Calculations with PET-OMat-S in UPET supplied the bulk modulus, maximum zone-centre phonon frequency without LO shift and minimum optical phonon frequency of the 16 crystals of space group Pmm2 shown in the table. The column for mean atomic mass reflects only the formula of each crystal, not any calculated property.

| crystal | bulk modulus (GPa) | mean atomic mass (u) | max. phonon at Γ, no LO shift (cm⁻¹) | min. optical phonon at Γ (cm⁻¹) |
|---|---|---|---|---|
| In4BiSb2P | 38.6 | 118 | 250 | 26.2 |
| Ga3In2TlSb6 | 37.9 | 114 | 189 | 24.9 |
| Ta3NbSi4 | 172.7 | 94 | 392 | 62.1 |
| Ta2NbN3 | 299.9 | 83 | 662 | 105.2 |
| Sc2TiNbAg4 | 93.7 | 83 | 208 | 51.6 |
| Cu5PdSn2 | 109.4 | 83 | 207 | 73.4 |
| Zn3Ga2Ag3 | 71.3 | 82 | 170 | 42.2 |
| Nb3AlNiMo3 | 184.5 | 82 | 337 | 97.0 |
| NiCu5Sn2 | 114.6 | 77 | 222 | 76.7 |
| MnFe2Ni6Pd3 | 164.4 | 70 | 254 | 87.7 |
| Fe3CoNi7Pd | 130.7 | 62 | 274 | 107.2 |
| ZrTaAl4Co6 | 162.5 | 61 | 355 | 110.9 |
| MnFe2Co3Ni6 | 179.3 | 58 | 279 | 114.5 |
| TiAlCu6 | 138.4 | 57 | 284 | 95.6 |
| Al4SbAs3 | 62.0 | 57 | 365 | 67.5 |
| Na4Co4As3P | 40.5 | 49 | 359 | 85.8 |

The bulk modulus is highest for Ta2NbN3, with 299.9 GPa, and lowest for Ga3In2TlSb6, with 37.9 GPa. The bulk modulus and the minimum optical phonon frequency tend to rise together in this table. Take Ta3NbSi4 and Fe3CoNi7Pd. The bulk modulus of Ta3NbSi4 is higher, 172.7 GPa against 130.7 GPa, but its minimum optical phonon frequency, 62.1 cm⁻¹, is lower than that of Fe3CoNi7Pd, 107.2 cm⁻¹. The mean bulk modulus is 211.7 GPa for the 3 crystals that contain tantalum and 105.0 GPa for all other crystals in the table. Such calculations leave open whether each of these crystals can be synthesized. Some of them have been described only theoretically.